**Table of change in volume per atom and distance to the site's neighbours for point defects in crystals that contain zirconium**

The following table gives the change in volume per atom and distance to the site's neighbours for 16 point defects in crystals that contain zirconium. The values are results of r2SCAN+rVV10 calculations run in VASP.

\begin{tabular}{lrrrr}
\hline
crystal & crystal structure & defect & change in volume (\%) & mean distance to neighbours (Å) \\
\hline
ZrO2 & P4\_2/mnm & 25\% F & 4.859 & 2.290 \\
Zr2Ni & I4/mcm & 25\% Pt & 2.966 & 2.780 \\
Zr & Cmcm & 12.5\% Ca, −1.5\% biaxial strain in the (10-10) plane & 2.339 & 3.233 \\
Zr3Hf2N5 & C2/m & 20\% C & 1.766 & 2.266 \\
ZrN & I4/mmm & 25\% C, −0.75\% biaxial strain in the (001) plane & 1.114 & 2.279 \\
ZrSe2 & CdI2 type & Bi-doped, cell of 27 atoms & 1.109 & 3.048 \\
ZrHf2Se3S3 & P3m1 & Sb-doped, cell of 36 atoms & 0.730 & 2.945 \\
ZrPtTeS3 & P3m1 & 16.7\% As & 0.449 & 2.474 \\
ZrMoS4 & P-6m2 & 25\% As & 0.417 & 2.882 \\
ZrTiN2 & P4/mmm & 25\% O & 0.348 & 2.240 \\
ZrWTeSe3 & P-3m1 & 25\% In & -0.058 & 2.730 \\
ZrCl3 & P6\_3/mcm & 25\% Hf, +1.6\% biaxial strain in the (0001) plane & -0.227 & 2.504 \\
ZrTi2Pb3O9 & Pmm2 & Sb-doped, cell of 30 atoms & -1.199 & 2.555 \\
ZrS2 & CdI2 type & Ag-doped, cell of 27 atoms & -1.262 & 2.563 \\
K2ZrWO6 & P4/mmm & Sb-doped, cell of 40 atoms & -2.090 & 1.992 \\
ZrSnSe2S2 & P2/m & 25\% P & -3.083 & 2.600 \\
\hline
\end{tabular}

Knowledge of the distance to the site's neighbours of a crystal in this table gives little indication of its change in volume per atom. With a distance to the site's neighbours of 2.290 Å, ZrO2 with 25% F is nearly matched by ZrN with 25% C (2.279 Å) in this respect, yet the change in volume per atom differs markedly, being 4.859 % for ZrO2 with 25% F and 1.114 % for ZrN with 25% C.